Point defects in crystals that contain nitrogen compared by maximum gap near the Fermi level and maximum atomic spin moment

Below are the maximum gap near the Fermi level and maximum atomic spin moment of 16 point defects in crystals that contain nitrogen. All values come from PBEsol calculations run in GPAW 26.7.0. All calculations start from structures relaxed with PBE.

```
crystal       crystal structure                                      defect  max. gap near the Fermi level (eV)  max. spin moment of an atom (μB)
AlGa6InN8                 P-42m  Ga vacancy (site 1 of 3), cell of 31 atoms                                0.49                             0.243
YSc4GaN6                   P2/m  Sc vacancy (site 2 of 2), cell of 23 atoms                                0.84                             0.067
Si2PbN4                   I-42d                  Al-doped, cell of 28 atoms                                0.98                             0.030
Zr3N2O3                  Cmc2_1                                       25% C                                1.73                             0.217
Si2GeN4                      Cc                  Al-doped, cell of 28 atoms                                3.25                             0.042
NaLiSi2Ge2N6                 Cm                                     16.7% C                                2.40                             0.235
Si2N2O                   Cmc2_1                  Se-doped, cell of 30 atoms                                2.59                             0.239
SiGe5N8                     I-4                                      20% Ga                                1.77                             0.062
Sc3AlInN5                    Cm  Sc vacancy (site 3 of 3), cell of 29 atoms                                1.61                             0.051
Sr2NCl                     R-3m                  In-doped, cell of 28 atoms                                0.72                             0.128
Al5GaN6                      R3                  Pb-doped, cell of 48 atoms                                2.00                             0.139
LiH2N                      Fddd                                      25% Si                                0.67                             0.236
GaAlN2                    P-4m2                Ga vacancy, cell of 31 atoms                                1.96                             0.225
ScAlGaN3                   P3m1            N interstitial, cell of 37 atoms                                0.59                             0.209
Si3N4                     I-43d                  Ga-doped, cell of 28 atoms                                3.76                             0.037
MgZnSi2N4                  P2_1                                     12.5% C                                2.46                             0.209
```

Comparing the maximum gap near the Fermi level with the maximum atomic spin moment across the table shows no clear pattern. For the maximum atomic spin moment, the range runs from 0.030 μB for Al-doped Si2PbN4 up to 0.243 μB for the Ga vacancy in AlGa6InN8.